Crystals of four elements: density and minimum direct gap

Each row is one of 15 crystals of four elements. The density and minimum direct gap come from calculations with r2SCAN. The program was the unnamed code.

```
crystal    structure  density (g/cm³)  minimum direct gap (eV)
Sc4InBAs6       P3m1             4.25                     0.24
Y2ScAu3O6       C2/m             8.10                     2.76
Hf2SnPbO6       Amm2             9.04                     2.86
SrTi2PbO6      I-42m             6.70                     2.36
NaY2CuS4        Cmcm             3.77                     1.24
LiWBiO6         Imma             5.77                     1.98
Mg2InCuS4      I-42m             3.36                     1.53
LaY2GaO6        P3m1             6.02                     2.56
SrTi2SnO6     P4/mmm             5.52                     1.87
Cd2SiGeN4        I-4             6.40                     2.04
ScHfTaO6      P4_2nm             7.64                     4.03
AlGa4BN6        P3m1             5.36                     2.89
K2Na2I2O      I4/mmm             3.03                     2.00
Ba2InPO6      P4/mmm             6.48                     1.91
Cu3PSe2S2         C2             4.92                     0.79
```

Hf2SnPbO6 has the highest density in the table, at 9.04 g/cm³. K2Na2I2O has the lowest density, at 3.03 g/cm³. On the whole, a crystal with a larger minimum direct gap also has a higher density. This is a tendency, not a law. Compare AlGa4BN6 and Ba2InPO6. AlGa4BN6 has the larger minimum direct gap, 2.89 eV against 1.91 eV. But its density, 5.36 g/cm³, is lower than the 6.48 g/cm³ of Ba2InPO6. Compare LiWBiO6 and K2Na2I2O. The minimum direct gap is nearly equal, 1.98 eV against 2.00 eV, but the density is not: 5.77 g/cm³ for LiWBiO6, 3.03 g/cm³ for K2Na2I2O. 3 crystals in the table contain copper. Their mean density is 4.02 g/cm³. The rest average 6.19 g/cm³. These results say nothing about whether each crystal can actually be made. Some of them exist only on paper.